**Calculated transverse speed of sound and elastic constant C13 of crystals that contain carbon**

Table below has 10 crystals that contain carbon. Columns: transverse speed of sound and elastic constant C13. All values calculated with PET-OMat-S in UPET 0.3.1.

| crystal | transverse speed of sound (km/s) | C13 (GPa) |
|---|---|---|
| Ti3Al2Mo3C4 (P3m1) | 4.4 | 126 |
| Ti2RuC2N (P-3m1) | 4.3 | 199 |
| Nb5C6 (P6_3/mcm) | 4.3 | 169 |
| TaVC2 (R-3m) | 4.2 | 176 |
| ZrWC2 (P4/mmm) | 4.0 | 112 |
| HfAlC2 (P4/mmm) | 3.8 | 113 |
| TiAlWC (P6_3mc) | 3.7 | 100 |
| MoSiC2 (P3m1) | 3.4 | 142 |
| VGaGeC (P3m1) | 2.1 | 81 |
| VGaSiC (P3m1) | 2.1 | 94 |

Most crystals here follow one pattern. The higher the elastic constant C13, the higher the transverse speed of sound. A few break it. One case that does not fit: TaVC2 against Ti3Al2Mo3C4. The elastic constant C13 of TaVC2 is higher (176 GPa against 126 GPa). Its transverse speed of sound is lower (4.2 km/s against 4.4 km/s).